# Crystals of space group Cm that contain oxygen: density and mean nearest-neighbour distance

This section collects density and mean nearest-neighbour distance for 8 crystals of space group Cm that contain oxygen. The values are results of PET-OMAD-S calculations carried out with UPET. Only the mean atomic mass is not a calculated quantity here. It is fixed by the formula.

```
crystal    density (g/cm³)  mean atomic mass (u)  mean nearest-neighbour distance (Å)
Zn4S3O                4.52                    47                                2.150
LaYSc2O6              5.27                    41                                2.104
MgZnCd2O4             5.65                    47                                2.020
Y3AlO6                4.67                    39                                2.010
HfWO5                 7.44                    63                                1.891
W3MoO12               6.25                    52                                1.791
CaVAsO6               3.32                    29                                1.775
Sc2SiGeO7             3.83                    28                                1.752
```

There is a general tendency for the mean atomic mass to be higher in crystals whose density is higher. Not every pair follows the rule. For LaYSc2O6 the density is 5.27 g/cm³ and for Zn4S3O it is 4.52 g/cm³, yet the mean atomic mass of LaYSc2O6 (41 u) is lower than that of Zn4S3O (47 u). The heavier atoms of Zn4S3O would by themselves make it denser than LaYSc2O6. However, its volume per atom of 17.179 Å³, compared with 13.041 Å³ for LaYSc2O6, is large enough that Zn4S3O ends up less dense. Density is the ratio of mass to volume, so this accounts for the difference completely.